Results for arsenic-doped crystals: change in volume per atom, maximum gap near the Fermi level and distance to the site's neighbours

The values in this table come from HSE06 calculations in the unnamed plane-wave code and cover the change in volume per atom, maximum gap near the Fermi level and distance to the site's neighbours of 7 arsenic-doped crystals.

| crystal | crystal structure | defect | change in volume (%) | max. gap near the Fermi level (eV) | mean distance to neighbours (Å) |
|---|---|---|---|---|---|
| CuBC4N4 | P-43m | As-doped, cell of 40 atoms | 3.538 | 4.020 | 1.64 |
| AlAgO2 | P6_3/mmc | As-doped, cell of 32 atoms | 3.646 | 1.103 | 2.08 |
| GaN | zinc blende | As-doped, cell of 32 atoms | 2.120 | 1.739 | 2.11 |
| Ga2Te3 | I4_1md | As-doped, cell of 30 atoms | -0.453 | 0.811 | 2.46 |
| Cu2ZnSnS4 | I-4 | As-doped, cell of 32 atoms | 3.330 | 0.932 | 2.50 |
| HfNb3O6 | R-3 | As-doped, cell of 40 atoms | 2.258 | 0.934 | 2.51 |
| BaYAgTe3 | Cmcm | As-doped, cell of 36 atoms | -0.839 | 1.315 | 2.78 |

The change in volume per atom ranges from -0.839 % for As-doped BaYAgTe3 to 3.646 % for As-doped AlAgO2. Crystals with a larger distance to the site's neighbours mostly have a smaller change in volume per atom. As-doped Cu2ZnSnS4 departs from this tendency: its distance to the site's neighbours is larger than that of As-doped GaN (2.50 Å against 2.11 Å), yet its change in volume per atom is larger (3.330 % against 2.120 %).